# Comparing electron affinity, ionisation energy and minimum direct gap across films that contain aluminium

The table lists the electron affinity, ionisation energy and minimum direct gap of 18 films that contain aluminium. All values were calculated with HSE06 in VASP 6.6.1. The structures used here come from an earlier relaxation with PBEsol.

| crystal | crystal structure | film | electron affinity (eV) | ionisation energy (eV) | minimum direct gap (eV) |
|---|---|---|---|---|---|
| AlP(110) | zinc blende | 5.8 Å | 5.03 | 6.1 | 1.236 |
| Al5As3P2(100) | I-4m2 | 5.9 Å | 4.99 | 5.9 | 1.120 |
| Al2GaSb3(11-20) | P3m1 | 6.5 Å | 4.74 | 5.2 | 0.833 |
| AlInAs2(11-20) | R3m | 6.2 Å | 4.61 | 5.5 | 1.095 |
| Al2GaP3(11-20) | P3m1 | 9.7 Å | 4.43 | 6.1 | 1.864 |
| AlAs(11-20) | wurtzite | 6.0 Å | 4.28 | 5.9 | 2.020 |
| AlSb(110) | zinc blende | 8.7 Å | 3.98 | 5.3 | 1.878 |
| AlBP2(11-20) | R3m | 3.5 Å | 3.78 | 6.1 | 2.393 |
| GaAlAs2(11-20) | P3m1 | 10.0 Å | 3.76 | 5.7 | 2.263 |
| Al3Sb2P(110) | Cmc2_1 | 12.5 Å | 3.70 | 5.6 | 1.945 |
| AlIn2Sb2P(010) | Imm2 | 4.4 Å | 3.65 | 4.9 | 1.294 |
| AlAgS2(110) | I-42d | 9.9 Å | 3.64 | 6.8 | 3.223 |
| Al2GaSbAs2(11-20) | P3m1 | 4.1 Å | 3.44 | 5.8 | 2.453 |
| Al2GaAs3(100) | Imm2 | 4.0 Å | 3.40 | 6.0 | 2.712 |
| AlCuO2(11-20) | P6_3/mmc | 7.1 Å | 2.59 | 5.5 | 2.961 |
| AlPO4(001) | P2_1 | 4.5 Å | 2.23 | 9.6 | 7.401 |
| ScAlN2(010) | Pmmn | 6.5 Å | 2.14 | 4.6 | 2.474 |
| YScAlN3(11-20) | P3m1 | 6.4 Å | 1.72 | 4.0 | 2.235 |

In the table, the minimum direct gap ranges from 0.833 eV for Al2GaSb3(11-20) to 7.401 eV for AlPO4(001). So AlPO4(001) has the largest minimum direct gap and Al2GaSb3(11-20) the smallest minimum direct gap. In most cases, a larger electron affinity goes with a smaller minimum direct gap. There may be exceptions. The trend does not hold for AlAgS2(110) and YScAlN3(11-20). AlAgS2(110) has an electron affinity of 3.64 eV and YScAlN3(11-20) one of 1.72 eV. Still, the minimum direct gap of AlAgS2(110) is larger: 3.223 eV against 2.235 eV.